## Crystals that contain zirconium, calculated transverse speed of sound, formation energy and Poisson's ratio

The table holds transverse speed of sound, formation energy and Poisson's ratio for 7 crystals that contain zirconium. The values come from PET-OMat-S calculations run in UPET.

| crystal | transverse speed of sound (km/s) | formation energy (eV/atom) | Poisson's ratio |
|---|---|---|---|
| Zr2HfTiN4 (Pmm2) | 3.990 | −1.7161 | 0.2561 |
| ZrHfRuN3 (P3m1) | 3.595 | −1.0974 | 0.2776 |
| ZrHf (WC type) | 2.217 | 0.0035 | 0.2883 |
| Zr2Hf2NbN5 (Cm) | 3.507 | −1.6571 | 0.2922 |
| Zr4NbN5 (Immm) | 4.025 | −1.6413 | 0.2935 |
| ZrNbSiGe (R3m) | 2.707 | −0.4696 | 0.3378 |
| ZrTaGe2 (R-3m) | 2.180 | −0.3486 | 0.3500 |

The tendency is clear but not strict: a higher formation energy usually means a lower transverse speed of sound. An exception: ZrHfRuN3, with formation energy −1.0974 eV/atom, has a transverse speed of sound of 3.595 km/s, while Zr2Hf2NbN5, with formation energy −1.6571 eV/atom, has 3.507 km/s. So ZrHfRuN3 has the higher formation energy, but its transverse speed of sound is higher. The highest formation energy in the table belongs to ZrHf (0.0035 eV/atom), the lowest to Zr2HfTiN4 (−1.7161 eV/atom). The 4 crystals that contain nitrogen have a mean formation energy of −1.5280 eV/atom, the others one of −0.2716 eV/atom.